## Calculated maximum zone-centre phonon frequency without LO shift, shear modulus and elastic constant C11 for crystals of space group R-3m

The table lists maximum zone-centre phonon frequency without LO shift, shear modulus and elastic constant C11 for 7 crystals of space group R-3m, calculated with optB88-vdW in SIESTA.

| crystal | max. phonon at Γ, no LO shift (cm⁻¹) | shear modulus (GPa) | C11 (GPa) |
|---|---|---|---|
| YGaN2 | 572.29 | 42 | 296 |
| ZnGeN2 | 611.04 | 118 | 400 |
| Sr2NF | 435.80 | 41 | 134 |
| ZnSiN2 | 700.87 | 117 | 500 |
| BaSrF4 | 312.56 | 30 | 116 |
| Ge2SeS | 192.96 | 43 | 109 |
| SrPbF4 | 308.75 | 25 | 112 |

Every crystal holds the same rank in elastic constant C11 as in maximum zone-centre phonon frequency without LO shift. For the remaining entries the mean maximum zone-centre phonon frequency without LO shift is 271.42 cm⁻¹, against 580.00 cm⁻¹ for the 4 that contain nitrogen.